# Films that contain boron: surface energy and net spin moment per atom from calculation

For each of 9 films that contain boron, the following table gives the surface energy and net spin moment per atom as calculated with PBEsol in VASP 6.6.1.

```
crystal        crystal structure    film  surface energy (J/m²)  net moment per atom (μB)
GdB12(001)                 Fm-3m  11.2 Å                    3.9                       0.5
CrFeB2(010)               Pmc2_1  12.2 Å                    3.7                       0.6
Fe2B(100)                 I4/mcm  10.0 Å                    3.7                       1.2
FeB(001)                    Pnma   9.9 Å                    3.4                       0.8
FeNiB2(010)               Pmc2_1  11.7 Å                    3.1                       0.2
Co2B(101)                 I4/mcm   4.8 Å                    3.1                       0.7
CrB2(11-20)               P6/mmm   4.4 Å                    2.9                       0.1
PrNi2B2C(100)             I4/mmm   7.2 Å                    2.2                       0.4
CeB6(111)                  Pm-3m   7.1 Å                    1.8                       0.1
```

Crystals with a higher surface energy tend to have a larger net spin moment per atom as well. An exception is GdB12(001): its surface energy (3.9 J/m²) is higher than that of FeB(001) (3.4 J/m²), yet its net spin moment per atom, 0.5 μB, is smaller than that of FeB(001) (0.8 μB).

On average, crystals that contain iron (4 of them) show a surface energy of 3.5 J/m², and the others one of 2.8 J/m². Of all entries, CeB6(111) has the lowest surface energy at 1.8 J/m², whereas GdB12(001) reaches 3.9 J/m², the highest surface energy listed.